**Films with (001) faces that contain oxygen: band gap and mean nearest-neighbour distance**

This table presents the band gap and mean nearest-neighbour distance of 8 films with (001) faces that contain oxygen. The values were computed with RPBE using SIESTA.

<table>
<tr><th>crystal</th><th>crystal structure</th><th>film</th><th>band gap (eV)</th><th>mean nearest-neighbour distance (Å)</th></tr>
<tr><td>ZnP2O6(001)</td><td>C2/c</td><td>9.5 Å</td><td>2.626</td><td>1.5952</td></tr>
<tr><td>VO2(001)</td><td>P4_2/mnm</td><td>5.7 Å</td><td>0.000</td><td>1.7854</td></tr>
<tr><td>Si2Sn3O10(001)</td><td>–</td><td>8 Å, Si at the surface</td><td>0.321</td><td>1.8265</td></tr>
<tr><td>Hf2Sn3O10(001)</td><td>–</td><td>8 Å, Hf at the surface</td><td>1.206</td><td>2.0133</td></tr>
<tr><td>ZrHfO4(001)</td><td>–</td><td>8 Å, O at the surface</td><td>3.351</td><td>2.0327</td></tr>
<tr><td>SnO2(001)</td><td>–</td><td>8 Å, Sn at the surface</td><td>0.366</td><td>2.0405</td></tr>
<tr><td>Zr3Hf3S4O8(001)</td><td>–</td><td>8 Å, S at the surface</td><td>2.091</td><td>2.1742</td></tr>
<tr><td>Zr3Hf3Se4O8(001)</td><td>–</td><td>8 Å, Se at the surface</td><td>1.560</td><td>2.2168</td></tr>
</table>

Knowing the mean nearest-neighbour distance of a crystal in the table gives little indication of its band gap. The band gap is largest for ZrHfO4(001), with 3.351 eV, and smallest for VO2(001), with 0.000 eV. With mean nearest-neighbour distances of 2.0327 Å and 2.0405 Å, ZrHfO4(001) and SnO2(001) are almost alike in this respect, whereas their band gaps, 3.351 eV and 0.366 eV, are clearly apart. Splitting the table into the 3 crystals that contain zirconium and the remainder gives mean band gaps of 2.334 eV and 0.904 eV, respectively.